For 9 crystals that contain sulfur, the densities of states near the Fermi level were obtained from SCAN calculations carried out with VASP 6.6.1, and the results are collected in the following table. The atomic positions and cell shapes had been optimized beforehand with r2SCAN. Unlike the other columns, the mean atomic mass is determined by the formula alone and was not calculated.

```
crystal       structure  mean atomic mass (u)  DOS within 0.2 eV of the Fermi level (states/eV per atom)
Zn3SeS2           P-3m1                    57                                                      0.130
InS                Pnma                    73                                                      0.195
Na4MnSN2         P4/mmm                    26                                                      0.244
InS         zinc blende                    73                                                      0.567
Cu3BiS4           P-43m                    66                                                      0.596
Cs2PtSn2S4         Fmmm                    92                                                      0.597
NbMoS4             Cmmm                    53                                                      0.648
CuS         zinc blende                    48                                                      0.799
Ba2CuS3             P-6                    72                                                      1.024
```

The extremes of the density of states near the Fermi level in this set are Ba2CuS3, at 1.024 states/eV per atom, and Zn3SeS2, at 0.130 states/eV per atom, the former being the highest and the latter the lowest. The mean atomic mass and the density of states near the Fermi level show no evident connection across these crystals. For the 3 crystals that contain copper, the density of states near the Fermi level averages 0.806 states/eV per atom. The other crystals have a mean value of 0.397 states/eV per atom. With mean atomic masses of 73 u and 72 u, InS (zinc blende) and Ba2CuS3 are almost alike in this respect, whereas their densities of states near the Fermi level, 0.567 states/eV per atom and 1.024 states/eV per atom, are clearly apart.